## Calculated net spin moment per atom and formation energy of crystals that contain lanthanum

The net spin moment per atom and formation energy of 6 crystals that contain lanthanum were computed with PBE in VASP 6.6.1. The table collects the results. The mean atomic mass is not a calculated result. It follows from the formula.

```
crystal              net moment per atom (μB)  mean atomic mass (u)  formation energy (eV/atom)
La5CrSn3 (P6_3/mcm)                      0.00                 122.5                       -0.45
La5In2Ni3 (I2_13)                        0.00                 110.0                       -0.36
La5Ga2Co3 (I2_13)                        0.00                 101.1                       -0.32
La2V3SiGe4 (Ibam)                        0.29                  74.9                       -0.41
LaCoTeO2 (Pmm2)                          0.52                  71.5                       -1.65
LaFe2CoSi2 (P6/mmm)                      0.25                  61.0                       -0.40
```

In general, a higher mean atomic mass goes with a smaller net spin moment per atom, with some exceptions. For La2V3SiGe4 and LaFe2CoSi2 the order is not as expected. La2V3SiGe4 has a higher mean atomic mass (74.9 u against 61.0 u) and a larger net spin moment per atom (0.29 μB against 0.25 μB).

The calculations say nothing about whether each of these crystals can be made. Some are known only on paper.